## Substitution energy and gap between filled and empty levels of point defects in crystals that contain rubidium

The table lists substitution energy and gap between filled and empty levels for 6 point defects in crystals that contain rubidium, all computed with PBE in CP2K.

```
crystal	crystal structure	defect	substitution energy (eV)	gap between filled and empty levels (eV)
RbLaAl2As2	Pm	Pb-doped, cell of 24 atoms	1.5	0.000
RbCuTe	P4/nmm	Zn-doped, +1% biaxial strain in the (001) plane, cell of 24 atoms	0.3	0.000
RbSn2AsBr2	P-6m2	Cl-doped, cell of 24 atoms	-0.3	0.083
RbHfCuN2	P-4m2	Ag-doped, cell of 30 atoms	1.4	0.164
Rb2TiCl6	Fm-3m	Sb-doped, cell of 36 atoms	4.7	0.287
RbF	rock salt	K-doped, cell of 32 atoms	-0.1	5.518
```

Sb-doped Rb2TiCl6 has the highest substitution energy (4.7 eV), Cl-doped RbSn2AsBr2 the lowest (−0.3 eV). Here the substitution energy and the gap between filled and empty levels look unrelated. These are neutral defects. Atoms added or removed are taken from or put into the pure elements.